The table below gives the minimum direct gap, electron affinity and ionisation energy of 14 films with (10-10) faces. All values come from HSEsol calculations carried out in VASP. The crystal structures used here come from an earlier relaxation with PBEsol.

```
crystal            crystal structure                     film  minimum direct gap (eV)  electron affinity (eV)  ionisation energy (eV)
Si(10-10)                   P6_3/mmc         13.3 Å, H-capped                      1.3                     3.6                   4.920
ZnO(10-10)                  wurtzite                   11.2 Å                      2.4                     4.6                   7.036
Al6SeC3S2(10-10)                P31m                    5.2 Å                      1.6                     3.4                   4.990
ScAl2Ga3N6(10-10)               P31m                   14.5 Å                      3.6                     3.2                   6.799
InN(10-10)                  wurtzite                   12.3 Å                      0.9                     4.9                   5.779
InSb(10-10)                        –  12 Å, Sb at the surface                      1.2                     3.8                   4.971
SnC(10-10)                    P6_3mc          9.2 Å, H-capped                      2.7                     2.3                   5.058
In3BiSb2(10-10)                    –  12 Å, Bi at the surface                      0.9                     3.5                   4.462
GaSb(10-10)                 wurtzite                   14.9 Å                      1.2                     3.9                   4.858
Pb3Te2Se(10-10)                P-3m1                   15.5 Å                      0.9                     4.0                   4.926
In3Sb2As(10-10)                    –  12 Å, As at the surface                      1.1                     4.1                   5.217
In3Sb2P(10-10)                     –   12 Å, P at the surface                      0.9                     4.4                   5.331
C(10-10)                    P6_3/mmc          6.5 Å, H-capped                      3.1                     0.8                   3.904
ZnSe(10-10)                 wurtzite                    3.4 Å                      3.3                     3.0                   6.370
```

On the whole, the electron affinity falls as the minimum direct gap rises, although the trend admits exceptions. One exception concerns ZnO(10-10) and In3BiSb2(10-10): ZnO(10-10) has the larger minimum direct gap, 2.4 eV compared with 0.9 eV, but its electron affinity, 4.6 eV, is larger than the 3.5 eV of In3BiSb2(10-10). Averaged over the 5 crystals that contain indium, the minimum direct gap is 1.0 eV. For the rest of the table it is 2.2 eV.